# Density, elastic constant C13, elastic constant C44 and mean nearest-neighbour distance of crystals that contain indium

The table below gives the density, elastic constant C13, elastic constant C44 and mean nearest-neighbour distance of 19 crystals that contain indium, calculated with PBEsol in the unnamed code.

```
crystal             density (g/cm³)  C13 (GPa)  C44 (GPa)  mean nearest-neighbour distance (Å)
NaIn2 (P6_3/mmc)              5.426         22          8                                3.044
AlIn2Sb2P (P3m1)              4.978         30         22                                2.589
In2AgBiSe2 (I-4m2)            6.363         40         17                                2.675
GaIn2SbAs2 (I-4m2)            5.590         42         32                                2.600
Li2InBS4 (I-4)                3.010         46         35                                2.124
Ti2InB (P6_3/mmc)             5.816         54         68                                2.397
InCuSe2 (I-42d)               5.801         54         32                                2.449
ThIn4C4 (I4/m)                8.529         57         39                                2.270
In3Cu2 (P-3m1)                8.268         58          9                                2.712
Ga2InAsN2 (P3m1)              6.097         69         44                                2.096
AlInO3 (R-3c)                 6.335         94         92                                1.943
Y2GaInO6 (R3)                 6.027        104         62                                2.073
InCuAg2 (I-4m2)               9.964        108         49                                2.841
InCuPd2 (P3m1)               10.488        110         51                                2.657
Sc2GaInO6 (P-6m2)             5.160        123         77                                2.029
In2CuRh (P4/mmm)             10.086        126         61                                2.767
YAl2InN4 (P-42m)              4.899        132         63                                1.997
GaInN2 (P4/mmm)               7.897        140        147                                2.233
ScAl2InN4 (I-4)               4.500        144        110                                1.958
```

In most cases, a crystal whose elastic constant C13 is higher also has a higher elastic constant C44. The trend does not hold for InCuAg2 and Ti2InB. Although InCuAg2 has a higher elastic constant C13 (108 GPa versus 54 GPa), its elastic constant C44 is lower, at 49 GPa compared with 68 GPa.